Calculated lattice parameter a and density of crystals of space group P4_12_12

This table gives the lattice parameter a and density of 8 crystals of space group P4_12_12. The figures were calculated, using PET-OMat-S within UPET.

\begin{tabular}{lrr}
\hline
crystal & a (Å) & density (g/cm³) \\
\hline
CO2 & 4.078 & 3.115 \\
ZnP4 & 5.048 & 3.384 \\
SiO2 & 5.081 & 2.176 \\
GeO2 & 5.092 & 3.679 \\
ZnP2 & 5.115 & 3.487 \\
SeO2 & 5.215 & 3.774 \\
SnF2 & 5.253 & 4.472 \\
CdP4 & 5.254 & 3.738 \\
\hline
\end{tabular}

For the lattice parameter a, the extremes are CdP4 (5.254 Å) and CO2 (4.078 Å), the former being the largest and the latter the smallest. As a general trend, a crystal with a higher density tends to have a larger lattice parameter a too. The trend does not hold for CO2 and SiO2. Although the density of CO2 is higher (3.115 g/cm³ against 2.176 g/cm³), its lattice parameter a of 4.078 Å is smaller than the 5.081 Å of SiO2. Consider CO2 4.078 Å, SiO2 5.081 Å, GeO2 5.092 Å. Here a single element moves down its group, and with each step the lattice parameter a becomes larger.